### Comparing minimum direct gaps among crystals that contain tin

Here we look at 12 crystals that contain tin. Their minimum direct gaps, as listed below, are results of calculations with HSE06, performed in VASP. Before these calculations were made, the structures were relaxed with PBEsol. The mean atomic mass is included for comparison. It is fixed by the formula and is not a computed result.

| crystal | structure | mean atomic mass (u) | minimum direct gap (eV) |
|---|---|---|---|
| SrCaTiSnO6 | P4mm | 39.0 | 3.9 |
| Ce2SnO6 | P-3m1 | 55.0 | 3.2 |
| SiGe4Sn | Imm2 | 72.9 | 0.6 |
| Ba2SrSn3O9 | P4/mmm | 57.5 | 3.3 |
| Si2Sn | Pm | 58.3 | 0.8 |
| Si3SnO8 | P3 | 27.6 | 5.4 |
| SrTiSnPbO6 | Pmmm | 55.7 | 4.1 |
| Ge3Sn3N8 | R-3m | 49.0 | 2.2 |
| SnSO | P2_13 | 55.6 | 1.2 |
| Mg4HfSnO8 | P2/m | 37.3 | 5.3 |
| SnS2 | I-42d | 60.9 | 2.9 |
| ZrGe2SnO8 | Cmmm | 40.3 | 3.6 |

Of the crystals in the table, Si3SnO8 has the largest minimum direct gap, 5.4 eV, and SiGe4Sn has the smallest, 0.6 eV. The table suggests an inverse connection between mean atomic mass and minimum direct gap. Crystals with a higher mean atomic mass usually show a smaller minimum direct gap. The tendency does not hold for every pair. Compare Ba2SrSn3O9 and Ge3Sn3N8: Ba2SrSn3O9 has the higher mean atomic mass (57.5 u against 49.0 u), while its minimum direct gap is larger (3.3 eV against 2.2 eV). Although SrTiSnPbO6 and SnSO have almost equal mean atomic mass, 55.7 u and 55.6 u, their values of minimum direct gap are clearly different, 4.1 eV and 1.2 eV. It is useful to divide the table into two groups. For the 8 crystals that contain oxygen, the mean minimum direct gap is 3.8 eV. For the other crystals it is 1.6 eV.

Whether all of these crystals can be made is a question that calculations of this kind do not answer. Some of them exist only on paper.